# Results: outward shift of the neighbours and maximum shift of a host atom of point defects in crystals that contain silicon

Listed below are 8 point defects in crystals that contain silicon and their outward shift of the neighbours and maximum shift of a host atom, each computed in LAMMPS 22 Jul 2025 with Tersoff.

| crystal | crystal structure | defect | mean outward shift of neighbours (Å) | max. shift of a host atom (Å) |
|---|---|---|---|---|
| SiGe7 | Pmn2_1 | Si-on-Ge antisite (site 5 of 7), cell of 32 atoms | -0.029 | 0.0 |
| SiGe | Cm | Ge-on-Si antisite (site 6 of 6), cell of 48 atoms | 0.033 | 0.0 |
| SiGe6 | C2/m | Ge vacancy (site 5 of 6), cell of 41 atoms | 0.108 | 0.1 |
| SiGe5 | P-3m1 | Si vacancy, cell of 35 atoms | 0.175 | 0.2 |
| SiC | Imm2 | C-on-Si antisite, +2.25% biaxial strain in the (110) plane, cell of 32 atoms | -0.277 | 0.3 |
| Si5Ge | I-4m2 | Ge vacancy, cell of 29 atoms | -0.460 | 0.6 |
| Si3Ge | Amm2 | Si vacancy (next to 1 Ge and 3 Si), +0.75% biaxial strain in the (11-20) plane, cell of 31 atoms | 0.619 | 0.8 |
| SiO2 | P6_322 | O vacancy (site 1 of 2), cell of 35 atoms | -0.296 | 0.9 |

For the crystals listed here, the outward shift of the neighbours and the maximum shift of a host atom appear to be unrelated. The outward shifts of the neighbours range from -0.460 Å for the Ge vacancy in Si5Ge to 0.619 Å for the Si vacancy in Si3Ge.